The table lists the mean nearest-neighbour distance, density and formation energy of 13 crystals that contain titanium, calculated with MACE-MPA-0 in MACE 0.3.16. The mean atomic mass column is obtained from composition alone, not from the calculations.

```
crystal                 mean nearest-neighbour distance (Å)  density (g/cm³)  formation energy (eV/atom)  mean atomic mass (u)
TiAl2 (fluorite)                                       2.65            2.935                       0.229                    34
TiTaNbIr9 (P4mm)                                       2.76           18.945                      −0.666                   171
TiS (wurtzite)                                         2.36            3.488                      −0.976                    40
TiVCN (R3m)                                            2.08            5.597                      −1.067                    31
ZrTiMoN3 (Pm)                                          2.11            7.103                      −1.244                    46
YTiSO6 (P312)                                          1.83            4.341                      −2.343                    29
KZrTiSnO6 (Cm)                                         2.02            3.109                      −2.521                    39
RbLiTi4O8 (F-43m)                                      2.06            3.913                      −2.744                    29
NaLiTi4O8 (F-43m)                                      2.03            3.658                      −2.938                    25
Ba3Ti2TaO9 (P4/mmm)                                    2.17            6.752                      −3.191                    56
Ba4Zr2HfTiO12 (I4/mmm)                                 2.23            6.491                      −3.368                    58
Zr3TiO8 (I-42m)                                        2.00            5.387                      −3.416                    37
Hf3TiO8 (P-43m)                                        2.01            9.045                      −3.561                    59
```

The data show a general trend of mean atomic mass rising with density. Compared with TiS, TiVCN has a higher density (5.597 g/cm³ against 3.488 g/cm³), while its mean atomic mass is lower (31 u against 40 u). Although its atoms are heavier, TiS is less dense than TiVCN because each atom takes up more room (19.025 Å³ against 9.259 Å³). Density being the mean atomic mass over the volume per atom, the volume difference outweighs the mass difference. The tendency is also broken by YTiSO6 relative to KZrTiSnO6: density of 4.341 g/cm³ against 3.109 g/cm³, but mean atomic mass of 29 u against 39 u, so the mean atomic mass of YTiSO6 is lower despite its higher density. KZrTiSnO6 is the less dense of the two even though its atoms are heavier. The reason is volume: its volume per atom is 20.983 Å³, compared with 11.257 Å³ for YTiSO6, and density equals mean atomic mass divided by volume per atom. The density ranges from 2.935 g/cm³ for TiAl2 to 18.945 g/cm³ for TiTaNbIr9.